Listed here are 8 point defects in crystals that contain tantalum together with their distance to the site's neighbours and density of states near the Fermi level, each obtained from a PBE calculation in VASP.

| crystal | crystal structure | defect | mean distance to neighbours (Å) | DOS within 0.4 eV of the Fermi level (states/eV per atom) |
|---|---|---|---|---|
| Ta2NbN3 | P-6 | 8.33% Zr | 2.1109 | 0.10 |
| TaC | zinc blende | B-doped, cell of 32 atoms | 2.1563 | 0.37 |
| TaNbVN3 | P3m1 | 8.33% O | 2.1960 | 0.16 |
| Hf2Ta2CN3 | P-6m2 | Mo-doped, cell of 32 atoms | 2.2970 | 0.32 |
| TaNbCN | R3m | Sb-doped, cell of 28 atoms | 2.3129 | 0.31 |
| Ta2Nb2CN3 | P3m1 | 12.5% Bi | 2.4481 | 0.38 |
| TaMo | Cmmm | 25% Mn | 2.7720 | 0.71 |
| Ta | bcc | 3.12% Mo | 2.8191 | 1.25 |

No crystal here exceeds Ta with 3.12% Mo in density of states near the Fermi level, and none falls below Ta2NbN3 with 8.33% Zr, whose value of 0.10 states/eV per atom compares with 1.25 states/eV per atom for Ta with 3.12% Mo. The density of states near the Fermi level and the distance to the site's neighbours move largely in step, and a larger distance to the site's neighbours is found mostly among the crystals whose density of states near the Fermi level is higher.

Compare B-doped TaC with Sb-doped TaNbCN. The former has the higher density of states near the Fermi level, 0.37 states/eV per atom against 0.31 states/eV per atom, but its distance to the site's neighbours is smaller, 2.1563 Å against 2.3129 Å. The 5 crystals that contain nitrogen have a mean density of states near the Fermi level of 0.25 states/eV per atom, while the remaining ones average 0.78 states/eV per atom.